### A table of point defects in crystals that contain scandium with their maximum atomic spin moment and gap between filled and empty levels

The table below lists the maximum atomic spin moment and gap between filled and empty levels of 8 point defects in crystals that contain scandium, as calculated with PBE in Quantum ESPRESSO.

| crystal | crystal structure | defect | max. spin moment of an atom (μB) | gap between filled and empty levels (eV) |
|---|---|---|---|---|
| ScAlN2 | P3m1 | Cu interstitial, cell of 37 atoms | 0.06 | 0.126 |
| ScGaO3 | R-3 | Zn-doped, cell of 40 atoms | 0.09 | 0.000 |
| Sc2GaInO6 | R3 | Cd-doped, cell of 40 atoms | 0.11 | 0.000 |
| ScAl2InN4 | Pm | Ge-doped, cell of 32 atoms | 0.17 | 0.102 |
| Sc4AlInN6 | C2 | Si-doped, cell of 48 atoms | 0.18 | 0.000 |
| LiScS2 | R-3m | Sb-doped, cell of 28 atoms | 0.24 | 0.000 |
| YScGa4N6 | Cm | 5.56% C | 0.38 | 0.556 |
| Sc2FeBiO6 | R3 | Bi interstitial, cell of 41 atoms | 3.51 | 0.074 |

The mean gap between filled and empty levels is 0.196 eV among the 4 crystals that contain nitrogen and 0.018 eV among the rest. No consistent connection between the maximum atomic spin moment and the gap between filled and empty levels can be discerned in these data.